For 6 crystals of space group Fm-3m that contain oxygen, lattice parameters a were computed at the MACE-MPA-0 level using MACE 0.3.16 and are summarized in the table. Mean atomic mass is determined by the formula and was not computed.

| crystal | mean atomic mass (u) | a (Å) |
|---|---|---|
| NiWPb2O6 | 75.29 | 8.055 |
| Ba2CrReO6 | 60.89 | 8.137 |
| Sr2CrReO6 | 50.94 | 7.925 |
| Sr2AlBiO6 | 50.72 | 8.074 |
| WSeO6 | 44.85 | 7.438 |
| Ca2CrReO6 | 41.44 | 7.824 |

The lattice parameter a ranges from 7.438 Å for WSeO6 to 8.137 Å for Ba2CrReO6. A higher mean atomic mass is mostly accompanied by a larger lattice parameter a. For NiWPb2O6 and Ba2CrReO6 the trend does not hold: NiWPb2O6 has the higher mean atomic mass (75.29 u, 60.89 u for Ba2CrReO6), and its lattice parameter a of 8.055 Å is smaller than the 8.137 Å of Ba2CrReO6.